Ionisation energy and electron affinity across a set of sheets that contain selenium

Using CP2K with PBE+D3, the ionisation energy and electron affinity were calculated for 8 sheets that contain selenium. The table below shows what came out. These calculations did not relax the structures themselves. The structures had already been relaxed with PBE+D3(BJ).

| crystal | form | ionisation energy (eV) | electron affinity (eV) |
|---|---|---|---|
| Ga2TeSe | 2 layers | 4.899 | 3.895 |
| GaSe | 2 layers | 5.487 | 4.038 |
| Bi4Te5Se | 2 layers | 4.948 | 4.417 |
| Bi2Sb4Te3Se6 | 2 layers | 5.196 | 4.694 |
| GaInSe2 | 4 layers | 5.431 | 4.763 |
| SnSe2 | 3 layers | 5.901 | 5.293 |
| SnSeS | 2 layers | 6.136 | 5.293 |
| GeSn2Se6 | 3 layers | 5.774 | 5.496 |

The crystal with the highest ionisation energy is SnSeS (6.136 eV), and the one with the lowest ionisation energy is Ga2TeSe (4.899 eV). Comparing any two crystals in the table, the one with the larger electron affinity will usually have the higher ionisation energy too. This is a general pattern rather than a rule without exceptions. Bi2Sb4Te3Se6 does not follow this pattern. Its electron affinity of 4.694 eV is larger than the 4.038 eV of GaSe, yet its ionisation energy, 5.196 eV, is lower than that of GaSe (5.487 eV). We can split the table into two groups. The 3 crystals that contain tin have an average ionisation energy of 5.937 eV, and the other crystals average 5.192 eV.